Computed mean nearest-neighbour distance, formation energy and density of crystals that contain antimony

This table collects calculated values of mean nearest-neighbour distance, formation energy and density for 11 crystals that contain antimony. The calculations used PBEsol as implemented in VASP 6.6.1. Such calculations cannot establish that all of these crystals can be made. Some of them have only been described on paper.

| crystal | mean nearest-neighbour distance (Å) | formation energy (eV/atom) | density (g/cm³) |
|---|---|---|---|
| Zr2AlSb3 (P-4m2) | 2.891 | -0.6333 | 7.2 |
| Al3GaIn2Sb2As4 (Cm) | 2.515 | -0.2318 | 4.8 |
| TaNb3In2Ge4Sb2 (I4mm) | 2.736 | -0.1978 | 9.0 |
| AlInSbAs (P3m1) | 2.561 | -0.1682 | 4.9 |
| PtSb4 (Ccce) | 2.802 | -0.0971 | 9.2 |
| AlGa2In3Sb3As3 (P31m) | 2.609 | -0.0917 | 5.3 |
| CuIrSbAs (P3m1) | 2.559 | -0.0815 | 10.5 |
| Ga2InSb3 (P3m1) | 2.674 | -0.0807 | 5.6 |
| Al4BiSb3 (Pmm2) | 2.680 | -0.0556 | 4.7 |
| MgCdSn2Sb4 (I-4) | 2.809 | -0.0443 | 5.2 |
| V3Sb7 (Im-3m) | 2.764 | -0.0416 | 7.9 |

Within this set, knowing the density of a crystal says little about its mean nearest-neighbour distance. The mean nearest-neighbour distance ranges from 2.515 Å for Al3GaIn2Sb2As4 to 2.891 Å for Zr2AlSb3.